# Computed elastic constant C33, elastic constant C13 and transverse speed of sound of crystals of 5 elements

Calculated here with PET-OMat-S in UPET 0.3.1: elastic constant C33, elastic constant C13 and transverse speed of sound of 7 crystals of 5 elements, one row per crystal.

```
crystal                C33 (GPa)  C13 (GPa)  transverse speed of sound (km/s)
Zn3Cd3TeSe3S2 (P31m)        96.3      30.98                               2.0
MnCuAgSnSe4 (I-4)           61.8      42.36                               1.7
ZnAgAuGeTe4 (I-4)           52.2      35.94                               1.6
Zr2HfTaNb2N6 (P3m1)        350.5     223.12                               3.3
Ta2WMo3C3N3 (P31m)         570.9     201.77                               3.7
LiFe3Co3Si3Ge (R3m)        332.3      83.03                               3.5
Hf4TiSi2GeO16 (P-4m2)      428.5     139.88                               3.5
```

Range of transverse speed of sound: from 1.6 km/s for ZnAgAuGeTe4 up to 3.7 km/s for Ta2WMo3C3N3. Sorting by elastic constant C33 roughly sorts by transverse speed of sound as well, with a higher elastic constant C33 usually meaning a higher transverse speed of sound. An exception is Zr2HfTaNb2N6 against LiFe3Co3Si3Ge. Its elastic constant C33 is higher (350.5 GPa against 332.3 GPa), yet its transverse speed of sound is lower (3.3 km/s against 3.5 km/s).